**Work function and density of states near the Fermi level: films with (001) faces**

We calculated the work function and density of states near the Fermi level of 11 films with (001) faces with WC, using Quantum ESPRESSO 7.5. The table collects the results. Structure relaxation was done separately, with PBE.

```
crystal       crystal structure                    film  work function (eV)  DOS within 0.2 eV of the Fermi level (states/eV per atom)
VO2(001)               P4_2/mnm                   7.1 Å               4.815                                                        0.5
AlGaSn(001)                   –  9 Å, Sn at the surface               4.113                                                        0.5
MgNiO2(001)                   –  8 Å, Mg at the surface               3.366                                                        0.2
WMo2(001)                  Fmmm                  20.2 Å               4.609                                                        0.7
HfC(001)              rock salt                   9.3 Å               4.040                                                        0.2
TaNb2C3(001)               Immm                  19.0 Å               3.901                                                        0.4
Rh(001)                     fcc                  11.5 Å               5.201                                                        1.5
AlPt(001)                 P2_13                   9.8 Å               4.587                                                        0.3
Al2Ga(001)                    –  9 Å, Al at the surface               4.027                                                        0.4
TiN(001)              rock salt                  10.6 Å               2.958                                                        0.4
Fe(001)                     fcc                   8.7 Å               4.809                                                        1.0
```

- Crystals with a larger work function mostly have a higher density of states near the Fermi level too.
- HfC(001) and TiN(001) go against this. HfC(001) has the larger work function, 4.040 eV to 2.958 eV, while its density of states near the Fermi level of 0.2 states/eV per atom is lower than the 0.4 states/eV per atom of TiN(001).
- The work function ranges from 2.958 eV for TiN(001) up to 5.201 eV for Rh(001).